## Calculated maximum atomic spin moment, distance to the site's neighbours and density of states near the Fermi level for point defects in crystals that contain oxygen

The table below lists the maximum atomic spin moment, distance to the site's neighbours and density of states near the Fermi level of 6 point defects in crystals that contain oxygen, calculated with PBEsol in the unnamed code.

```
crystal	crystal structure	defect	max. spin moment of an atom (μB)	mean distance to neighbours (Å)	DOS within 0.4 eV of the Fermi level (states/eV per atom)
CoO	R-3m	Ga-doped, cell of 28 atoms	2.26	1.99	0.81
Fe2SeO	Cmmm	As-doped, cell of 32 atoms	2.60	2.22	0.90
NiAg2O2	R-3m	12.5% N	0.62	1.89	0.41
Gd2BiO2	I4/mmm	25% F	6.79	2.36	0.71
Ba2NbFeO6	P4/mmm	Ca-doped, cell of 30 atoms	3.06	2.81	0.24
CdNi2O4	I4_1/a	Ga-doped, cell of 28 atoms	0.86	1.89	0.44
```

Looking down the columns, the crystals with the larger maximum atomic spin moment usually also have the larger distance to the site's neighbours. Gd2BiO2 with 25% F and Ca-doped Ba2NbFeO6 go against this. The maximum atomic spin moment of Gd2BiO2 with 25% F is larger (6.79 μB against 3.06 μB), but its distance to the site's neighbours is smaller than that of Ca-doped Ba2NbFeO6 (2.36 Å against 2.81 Å).